For 8 crystals that contain sulfur we calculated the density, volume per atom and band gap with r2SCAN+D3(BJ), using VASP, and collected the results in the table below.

```
crystal	density (g/cm³)	volume per atom (Å³)	band gap (eV)
ZrS2 (P6_3/mmc)	3.8	22.602	0.273
NbPtSe2S2 (P3m1)	6.9	20.590	0.000
NbWSe2S2 (P3m1)	6.9	19.895	0.000
W3MoS12 (P4)	4.5	23.818	1.056
TaMo3S8 (Imm2)	5.5	18.192	0.000
SnS2 (I-42d)	3.7	27.090	2.238
Hg3Bi2S2Cl8 (C2/m)	5.7	26.646	3.396
VReTe3S (P3m1)	7.9	22.755	0.000
```

As a rule, the volume per atom is larger where the band gap is larger. This is a tendency, not a strict law. Compare ZrS2 with VReTe3S. Although ZrS2 has the larger band gap (0.273 eV, against 0.000 eV), its volume per atom of 22.602 Å³ is smaller than the 22.755 Å³ of VReTe3S.